Below are surface energy and mean nearest-neighbour distance for 10 films with (11-20) faces. All values come from MACE-MPA-0 calculations run in MACE 0.3.16.

```
crystal            crystal structure    film  surface energy (J/m²)  mean nearest-neighbour distance (Å)
SrAl2Si2(11-20)                P-3m1   6.3 Å                  0.868                                2.622
ZnCdO2(11-20)                   P3m1   6.8 Å                  0.607                                2.001
VCoP2(11-20)                P6_3/mmc   4.9 Å                  1.774                                2.245
TeO3(11-20)                     R-3c   7.6 Å                  0.879                                1.906
Al2GaAsP2(11-20)                P3m1   3.9 Å                  0.661                                2.329
RhRu(11-20)                     R-3m   4.0 Å                  2.620                                2.575
MgZnSeS(11-20)                  P3m1   4.0 Å                  0.278                                2.344
GaInP2(11-20)                    R3m  10.0 Å                  0.579                                2.409
Al2AsP(11-20)                   R-3m   5.5 Å                  0.790                                2.504
Be2Cd2TeS3(11-20)               P3m1   9.8 Å                 −0.103                                2.301
```

The largest mean nearest-neighbour distance belongs to SrAl2Si2(11-20) with 2.622 Å, the smallest mean nearest-neighbour distance to TeO3(11-20) with 1.906 Å. The table shows no clear relation between mean nearest-neighbour distance and surface energy.